## Calculated maximum zone-centre phonon frequency without LO shift, formation energy and transverse speed of sound of crystals that contain platinum

All values in the table were calculated with PBEsol in the unnamed code and give the maximum zone-centre phonon frequency without LO shift, formation energy and transverse speed of sound of 12 crystals that contain platinum.

```
crystal	structure	max. phonon at Γ, no LO shift (cm⁻¹)	formation energy (eV/atom)	transverse speed of sound (km/s)
Al3Pt5	Cmmm	369.7	-0.92	2.34
PtSi	Pnma	404.6	-0.73	2.50
Al5Ni2PtRu2	P4/mmm	383.1	-0.72	3.27
TaAlCoPt	P4mm	354.2	-0.64	2.81
Ta3Pt	Pm-3n	232.8	-0.43	2.37
PtSnSe4	Imma	229.8	-0.38	1.81
MnPt3	Cu3Au type	210.1	-0.31	2.39
HfAu7Pt	Imm2	146.2	-0.22	1.14
ZrAu7Pt	Imm2	182.1	-0.22	1.12
Cu2PtRh	P4mm	250.4	-0.01	2.46
Ag3Pt	Pmmm	186.1	0.01	1.82
AgPtMo6	Pm-3	244.0	0.11	2.66
```

Crystals with a higher formation energy tend to have a lower maximum zone-centre phonon frequency without LO shift. Compared with HfAu7Pt, AgPtMo6 has the higher formation energy (0.11 eV/atom against -0.22 eV/atom), yet its maximum zone-centre phonon frequency without LO shift is higher, at 244.0 cm⁻¹ against 146.2 cm⁻¹. The 3 crystals that contain aluminium have a mean formation energy of -0.76 eV/atom, the others one of -0.24 eV/atom.